**Point defects in crystals that contain antimony: maximum shift of a host atom and outward shift of the neighbours**

For 10 point defects in crystals that contain antimony, the table gives the maximum shift of a host atom and outward shift of the neighbours as calculated with r2SCAN using VASP 6.6.1.

| crystal | crystal structure | defect | max. shift of a host atom (Å) | mean outward shift of neighbours (Å) |
|---|---|---|---|---|
| Al5Ga3Sb8 | Cm | Al-on-Sb antisite (site 6 of 6), cell of 32 atoms | 0.1 | -0.085 |
| NaSnSb | P6_3mc | Sn vacancy, cell of 23 atoms | 0.5 | -0.289 |
| AlGa2Sb2As | P3m1 | Al vacancy, cell of 23 atoms | 0.3 | -0.241 |
| Al3Ga2In2Sb7 | R3m | In vacancy (site 1 of 2), cell of 41 atoms | 0.5 | -0.412 |
| NbFeSb | half-Heusler | Nb vacancy, cell of 23 atoms | 0.0 | -0.020 |
| BiSbO4 | Cmmm | Bi vacancy, cell of 23 atoms | 0.3 | 0.003 |
| Al3SbAs2 | I-4m2 | Al-on-Sb antisite, cell of 54 atoms | 0.2 | -0.058 |
| AlInSbAs | R3m | As vacancy (next to 3 Al and 1 In), cell of 31 atoms | 1.0 | -0.161 |
| In4Sb3P | Pmm2 | In vacancy (next to 1 P and 3 Sb), cell of 31 atoms | 0.5 | -0.368 |
| ScNiSb | half-Heusler | Ni vacancy, cell of 23 atoms | 0.1 | -0.036 |

The As vacancy in AlInSbAs has the largest maximum shift of a host atom in the table (1.0 Å). The smallest belongs to the Nb vacancy in NbFeSb (0.0 Å). The maximum shift of a host atom mostly falls as the outward shift of the neighbours rises across the table.

The Bi vacancy in BiSbO4 has a larger outward shift of the neighbours than the Al-on-Sb antisite in Al5Ga3Sb8 (0.003 Å against -0.085 Å). Its maximum shift of a host atom, at 0.3 Å, is nevertheless larger than the 0.1 Å of the Al-on-Sb antisite in Al5Ga3Sb8. Averaged over the 3 crystals that contain indium, the maximum shift of a host atom is 0.7 Å, against 0.2 Å for the rest.